A survey of volume per atom, density and maximum atomic spin moment in crystals of two elements

Listed below are 8 crystals of two elements together with their volume per atom, density and maximum atomic spin moment, as calculated with revPBE in the unnamed code.

| crystal | volume per atom (Å³) | density (g/cm³) | max. spin moment of an atom (μB) |
|---|---|---|---|
| Au7Mo (Im-3m) | 18.5 | 16.55 | 2.7 |
| FeAu7 (Im-3m) | 17.8 | 16.68 | 3.1 |
| FeIr3 (Cu3Au type) | 14.2 | 18.54 | 2.9 |
| CoPd (R-3m) | 13.7 | 10.02 | 2.0 |
| CoIr (R-3m) | 13.1 | 15.90 | 1.7 |
| CoRh (R-3m) | 12.9 | 10.38 | 1.8 |
| CoRu (R-3m) | 12.7 | 10.46 | 1.5 |
| CrN (rock salt) | 9.2 | 5.99 | 2.3 |

The volume per atom is largest for Au7Mo (18.5 Å³) and smallest for CrN (9.2 Å³). On the whole, the volume per atom is larger in crystals whose density is higher, although not in every case. A counterexample is provided by FeIr3 and Au7Mo. With a density of 18.54 g/cm³, FeIr3 lies above Au7Mo at 16.55 g/cm³, but its volume per atom, at 14.2 Å³, is smaller than the 18.5 Å³ found for Au7Mo. A useful relation to keep in mind is that the density equals the mean atomic mass over the volume per atom. If the mass is given in u and the volume in Å³, the factor 1.6605 converts the result to g/cm³.